I calculated the surface energy and mean nearest-neighbour distance of 11 films with (010) faces with CHGNet 0.3.0, using the chgnet package, and the values are collected below.

```json
[
  {"crystal": "HfGe2(010)", "crystal structure": "Cmcm", "film": "14.7 Å", "surface energy (J/m²)": 0.648, "mean nearest-neighbour distance (Å)": 2.71},
  {"crystal": "Hf2NiCu(010)", "crystal structure": "Amm2", "film": "4.8 Å", "surface energy (J/m²)": 1.452, "mean nearest-neighbour distance (Å)": 2.58},
  {"crystal": "YNi(010)", "crystal structure": "Pnma", "film": "4.1 Å", "surface energy (J/m²)": 0.991, "mean nearest-neighbour distance (Å)": 2.56},
  {"crystal": "Nb2AsP(010)", "crystal structure": "Imm2", "film": "8.5 Å", "surface energy (J/m²)": 1.456, "mean nearest-neighbour distance (Å)": 2.55},
  {"crystal": "Ta2AsP(010)", "crystal structure": "Imm2", "film": "5.1 Å", "surface energy (J/m²)": 1.566, "mean nearest-neighbour distance (Å)": 2.54},
  {"crystal": "Zn3SeS2(010)", "crystal structure": "Imm2", "film": "17.3 Å", "surface energy (J/m²)": 0.350, "mean nearest-neighbour distance (Å)": 2.35},
  {"crystal": "HfWO4(010)", "crystal structure": "Cmmm", "film": "3.5 Å", "surface energy (J/m²)": 1.127, "mean nearest-neighbour distance (Å)": 2.05},
  {"crystal": "PtSi2SnC2(010)", "crystal structure": "Imm2", "film": "8.1 Å", "surface energy (J/m²)": 1.173, "mean nearest-neighbour distance (Å)": 1.99},
  {"crystal": "Li2PdO2(010)", "crystal structure": "Immm", "film": "3.8 Å", "surface energy (J/m²)": 0.416, "mean nearest-neighbour distance (Å)": 1.96},
  {"crystal": "FeB(010)", "crystal structure": "Pnma", "film": "5.9 Å", "surface energy (J/m²)": 1.685, "mean nearest-neighbour distance (Å)": 1.90},
  {"crystal": "ZrTiO4(010)", "crystal structure": "P2_1/m", "film": "7.7 Å", "surface energy (J/m²)": 0.441, "mean nearest-neighbour distance (Å)": 1.87}
]
```

Of all entries, FeB(010) shows the highest surface energy, at 1.685 J/m², while the lowest surface energy belongs to Zn3SeS2(010), at 0.350 J/m². I find no clear link between the mean nearest-neighbour distance and the surface energy in this set. The 3 crystals that contain oxygen have a mean surface energy of 0.661 J/m², the others one of 1.165 J/m². The mean nearest-neighbour distance hardly separates FeB(010) (1.90 Å) from ZrTiO4(010) (1.87 Å), but the surface energy does, at 1.685 J/m² and 0.441 J/m².